The table lists the density of states near the Fermi level and Fermi velocity of 13 crystals that contain nitrogen, as calculated with PBEsol in ABINIT 10.8.3. The mean atomic mass is given by the formula of each crystal and does not come from the calculations.

| crystal | structure | DOS within 0.2 eV of the Fermi level (states/eV per atom) | mean Fermi velocity (×10⁵ m/s) | mean atomic mass (u) |
|---|---|---|---|---|
| CrN | WC type | 0.7 | 3.51 | 33 |
| MnCoN2 | R3m | 0.8 | 2.44 | 35 |
| ZrTiN2 | P-6m2 | 0.6 | 2.79 | 42 |
| AlBSbN | Pmm2 | 0.3 | 6.77 | 43 |
| HfVN2 | P-6m2 | 0.6 | 3.92 | 64 |
| Zr2N | CdI2 type | 1.0 | 2.57 | 65 |
| VWN2 | P-3m1 | 0.5 | 5.06 | 66 |
| AlBiN2 | P4/mmm | 0.2 | 7.47 | 66 |
| ZrHfN2 | R-3m | 0.3 | 8.69 | 74 |
| GaBiN2 | P4/mmm | 0.3 | 7.66 | 77 |
| Ta2CN | P3m1 | 0.6 | 3.66 | 97 |
| TaWN2 | P-6m2 | 0.4 | 5.60 | 98 |
| WN | NiAs type | 0.4 | 8.15 | 99 |

The Fermi velocity ranges from 2.44 ×10⁵ m/s for MnCoN2 to 8.69 ×10⁵ m/s for ZrHfN2. As a general tendency, the density of states near the Fermi level is lower where the Fermi velocity is higher. One exception concerns WN and AlBSbN. The Fermi velocity is higher for WN (8.15 ×10⁵ m/s) than for AlBSbN (6.77 ×10⁵ m/s), while the density of states near the Fermi level of WN, at 0.4 states/eV per atom, is higher than that of AlBSbN, at 0.3 states/eV per atom. The tendency is also not followed by ZrHfN2 relative to AlBiN2. At 8.69 ×10⁵ m/s, the Fermi velocity of ZrHfN2 is higher than that of AlBiN2 (7.47 ×10⁵ m/s), whereas the density of states near the Fermi level of ZrHfN2, at 0.3 states/eV per atom, is higher than that of AlBiN2, at 0.2 states/eV per atom.